Density, density of states near the Fermi level and mean nearest-neighbour distance of crystals that contain silicon

This section treats 9 crystals that contain silicon. The table gives their density, density of states near the Fermi level and mean nearest-neighbour distance, each computed with optB88-vdW in CP2K.

```
crystal     structure  density (g/cm³)  DOS within 0.2 eV of the Fermi level (states/eV per atom)  mean nearest-neighbour distance (Å)
SiC              Imm2            3.046                                                      0.197                                1.844
Si2GeC         P6_3mc            3.724                                                      0.165                                2.056
LiPdSi2          Cmcm            4.227                                                      0.405                                2.525
TiSi2            Fddd            3.981                                                      0.376                                2.553
Ti2TaVSi4        Pmm2            6.173                                                      0.617                                2.569
ZrTiMo2Si4       Pmm2            5.701                                                      0.674                                2.583
NbNiSi4          F222            5.120                                                      0.741                                2.591
TaSi2          P6_422            8.822                                                      0.361                                2.591
HfTiSi2Ge2         C2            7.118                                                      0.357                                2.660
```

For the mean nearest-neighbour distance, HfTiSi2Ge2 marks the upper end of the table at 2.660 Å, and SiC marks the lower end at 1.844 Å. The table shows a general tendency for the mean nearest-neighbour distance to rise as the density rises. Compare Ti2TaVSi4 with NbNiSi4. The density of Ti2TaVSi4 is higher (6.173 g/cm³ against 5.120 g/cm³), while its mean nearest-neighbour distance is smaller (2.569 Å against 2.591 Å).